The table lists 7 single layers with their density of states near the Fermi level, mean nearest-neighbour distance and work function. All values were calculated with LDA in SIESTA 5.4.2.

```
crystal  DOS within 0.2 eV of the Fermi level (states/eV per atom)  mean nearest-neighbour distance (Å)  work function (eV)
TiVS4                                                          0.5                               2.3451               5.795
CuSe                                                           0.6                               2.4362               5.849
CuS                                                            1.1                               2.2751               6.021
Nb2CS2                                                         0.3                               2.3163               5.710
GaCCl                                                          0.1                               1.9967               6.191
ReMoSe4                                                        0.4                               2.5118               4.556
CuO                                                            0.5                               1.9171               5.307
```

The density of states near the Fermi level spans a range from 0.1 states/eV per atom for GaCCl to 1.1 states/eV per atom for CuS. The table gives no sign of a clear link between the work function and the density of states near the Fermi level. We may divide the table into two groups. The 3 crystals that contain copper have a mean density of states near the Fermi level of 0.7 states/eV per atom. The others have one of 0.3 states/eV per atom.